**Table of volume per atom and formation energy: crystals of space group R-3m**

The volume per atom and formation energy below were calculated for 8 crystals of space group R-3m with PBEsol, using GPAW 26.7.0. Mean atomic mass comes from the formula, not from the calculations.

```
crystal     mean atomic mass (u)  volume per atom (Å³)  formation energy (eV/atom)
TiPtN2                     67.74                 10.27                     -0.1723
Y4HfGe3O14                 44.36                 11.50                     -2.9495
CuPd                       84.98                 13.19                     -0.0832
CoCuSi4                    39.14                 13.45                     -0.2441
Nb7Ni6                     77.12                 14.02                     -0.2442
PtTe                      161.34                 22.33                     -0.3532
KPt2S3                     87.57                 22.76                     -0.7133
K2Pb3Bi                   151.46                 34.39                     -0.2450
```

- Of all entries, K2Pb3Bi has the largest volume per atom (34.39 Å³) and TiPtN2 the smallest (10.27 Å³).
- The volume per atom is mostly larger where the mean atomic mass is higher.
- TiPtN2 and CoCuSi4 break the pattern. The mean atomic mass of TiPtN2 is higher (67.74 u against 39.14 u), but its volume per atom is smaller (10.27 Å³ against 13.45 Å³).